Crystals of space group Fm-3m, calculated minimum direct gaps

For 17 crystals of space group Fm-3m, we calculated the minimum direct gaps with WC, using FLEUR. The results are collected in the table below. The geometries used here come from an earlier relaxation with r2SCAN. No calculation was needed for the mean atomic mass, which is given by the formula.

```
crystal     minimum direct gap (eV)  mean atomic mass (u)
Sr2HfGeO6                      4.52                    52
Sr2HfSiO6                      4.27                    48
Sr2HfSnO6                      3.96                    57
Cs3BiCl6                       3.89                    82
Ca2ZrSnO6                      3.68                    39
Sr2ZrPbO6                      2.71                    57
MgWPb2O6                       2.62                    72
Sr2HfPbO6                      2.57                    66
Rb2SnCl6                       2.48                    56
Ca2TiSiO6                      2.46                    25
ZrHfPb2O6                      2.35                    78
Rb2AgSbCl6                     2.27                    61
Cs2AgBiBr6                     2.22                   106
K2TaNbO6                       1.79                    45
NaLaTi2O6                      1.77                    35
Rb2CuSbCl6                     1.66                    57
Cs3Bi                          0.62                   152
```

For these crystals, knowing the minimum direct gap tells you little about the mean atomic mass. Down one group (Sr2HfSiO6 4.27 eV, Sr2HfGeO6 4.52 eV, Sr2HfSnO6 3.96 eV, Sr2HfPbO6 2.57 eV), the minimum direct gap changes direction at least once.